## Calculated Young's modulus, Poisson's ratio and volume per atom of crystals that contain carbon

This table reports calculated Young's modulus, Poisson's ratio and volume per atom for 10 crystals that contain carbon. The calculations were made with SevenNet-0+D3(BJ) in SevenNet.

| crystal | structure | Young's modulus (GPa) | Poisson's ratio | volume per atom (Å³) |
|---|---|---|---|---|
| SiCO4 | C222_1 | 128 | 0.0993 | 10.2 |
| Si6GeC7 | R3m | 305 | 0.2650 | 10.5 |
| HfSi6C7 | R3m | 215 | 0.3379 | 11.0 |
| Si6SnC7 | R3m | 267 | 0.2702 | 11.1 |
| PH2C8SF3 | P-1 | 18 | 0.3226 | 12.0 |
| SiCO4 | F-43m | 179 | 0.3493 | 13.6 |
| CsCdCO3F | P-6m2 | 45 | 0.3707 | 15.9 |
| CdCS3 | R-3c | 33 | 0.4006 | 19.8 |
| C5Br4 | P2_1/c | 10 | 0.3231 | 21.5 |
| CdSe3C | R-3c | 25 | 0.4096 | 23.1 |

At 23.1 Å³, the volume per atom of CdSe3C is the largest in the set. The smallest volume per atom belongs to SiCO4 (C222_1), with 10.2 Å³. As a tendency, the volume per atom and the Poisson's ratio rise together: the crystals whose volume per atom is larger are mostly those whose Poisson's ratio is higher. Compared with HfSi6C7, PH2C8SF3 has a larger volume per atom, 12.0 Å³ against 11.0 Å³. Its Poisson's ratio, however, is lower: 0.3226 for PH2C8SF3 and 0.3379 for HfSi6C7. Taking the 5 crystals that contain silicon as a group, I obtain a mean volume per atom of 11.3 Å³, against 18.5 Å³ for all other entries.